### Log entry: density of states near the Fermi level, work function and net spin moment per atom of films that contain cobalt

Calculated values, RPBE in SIESTA: density of states near the Fermi level, work function and net spin moment per atom for 12 films that contain cobalt, one row per crystal. Before these runs, the structures were relaxed with PBEsol.

```
crystal        crystal structure                     film  DOS within 0.2 eV of the Fermi level (states/eV per atom)  work function (eV)  net moment per atom (μB)
GaFeCo2(110)                   –   8 Å, Ga at the surface                                                       0.54                4.36                       1.3
AlFeCo2(110)                   –   8 Å, Al at the surface                                                       0.58                4.44                       1.3
FeCo(010)                   Cmmm                   16.0 Å                                                       0.83                4.53                       2.2
CoCu5(001)                  P2/m                    6.2 Å                                                       0.84                4.67                       0.2
Al2Co3Ag(001)                  –  12 Å, Ag at the surface                                                       0.91                4.06                       0.4
CoMoSi(110)         half-Heusler                    3.9 Å                                                       1.14                4.29                       0.0
Mn2Fe2Co(100)               C2/m                   17.2 Å                                                       1.17                3.50                       2.0
Co4Rh(110)                  I4/m                   11.9 Å                                                       1.20                3.76                       1.6
CoIrRu(0001)                   –  13 Å, Co at the surface                                                       1.26                4.44                       0.6
CoIr(001)                   C2/m                    4.3 Å                                                       1.34                4.71                       1.3
CoNiPd(11-20)               P3m1                    3.9 Å                                                       1.36                4.15                       1.0
CoNiRu(100)               P2_1/m                    8.7 Å                                                       1.54                4.25                       0.8
```

I get the smallest net spin moment per atom for CoMoSi(110) (0.0 μB) and the largest net spin moment per atom for FeCo(010) (2.2 μB). In these crystals the net spin moment per atom and the density of states near the Fermi level look unrelated. Averaged over the 4 crystals that contain iron, the net spin moment per atom is 1.7 μB. For the rest it is 0.7 μB.